Calculated values of the electron affinity and band gap are given below for 14 films with (100) faces. They were obtained with r2SCAN, using GPAW. All calculations were performed on structures that had been relaxed with PBEsol beforehand.

```
crystal         crystal structure              film  electron affinity (eV)  band gap (eV)
KCu3S2(100)                  C2/m            13.2 Å                   2.962          0.427
HfTiO4(100)                 I-4m2             7.8 Å                   3.653          3.500
TiGeO4(100)                  Cmmm             9.6 Å                   6.340          1.528
NbCrO4(100)                 I-4m2             7.7 Å                   4.333          1.123
SiGe3Sn2(100)                Imm2   6.3 Å, H-capped                   3.690          0.975
CoSbS(100)                 Pmn2_1             3.6 Å                   4.614          0.327
Al2In3As5(100)               Imm2             4.2 Å                   3.638          1.925
LiGaSeS(100)               Pmn2_1             9.7 Å                   3.634          2.410
GaIn4P5(100)                 Imm2             4.1 Å                   3.617          2.014
LiGaS2(100)                Pna2_1            16.4 Å                   3.381          2.929
ZnCdF4(100)                  Cmmm            13.9 Å                   5.567          3.140
Si5C(100)                   I-4m2   3.6 Å, H-capped                   3.309          1.147
Si2GeC(100)                Pmn2_1             6.7 Å                   4.560          0.482
Si3Ge(100)                 Pmn2_1  11.6 Å, H-capped                   3.537          1.174
```

The electron affinity ranges from 2.962 eV for KCu3S2(100) to 6.340 eV for TiGeO4(100). Within this set of crystals, the electron affinity shows no evident dependence on the band gap. A mean electron affinity of 4.775 eV is obtained for the 3 crystals that contain oxygen, as compared with 3.864 eV for the others.